The formation energy and maximum atomic spin moment shown below were not measured but calculated, with PBE+U in VASP, for 9 crystals of space group I4/mmm.

| crystal | formation energy (eV/atom) | max. spin moment of an atom (μB) |
|---|---|---|
| Ca2TiCrO6 | -3.04 | 2.0 |
| Ba5CrNi2O10 | -2.20 | 2.6 |
| Sr5Mn2SbO10 | -2.59 | 3.6 |
| Sr2Tl2FeO6 | -1.94 | 4.1 |
| Ba2MnTeO6 | -2.51 | 4.6 |
| EuNi2Ge3 | -0.42 | 6.7 |
| Gd2Cu6As5 | -0.41 | 6.9 |
| Li2Gd2Ga8Fe | -0.32 | 6.9 |
| GdMn4In8 | 0.03 | 7.0 |

As a rule of thumb for this table, a larger maximum atomic spin moment mostly comes with a higher formation energy, even if not every pair of crystals follows it. We should not expect the rule to hold for every pair. For Sr5Mn2SbO10 and Ba5CrNi2O10, the maximum atomic spin moment values are 3.6 μB and 2.6 μB, so Sr5Mn2SbO10 has the larger one, but the formation energy values are -2.59 eV/atom and -2.20 eV/atom, and the formation energy of Sr5Mn2SbO10 is lower. The mean formation energy is -2.46 eV/atom for the 5 crystals that contain oxygen and -0.28 eV/atom for the crystals that remain.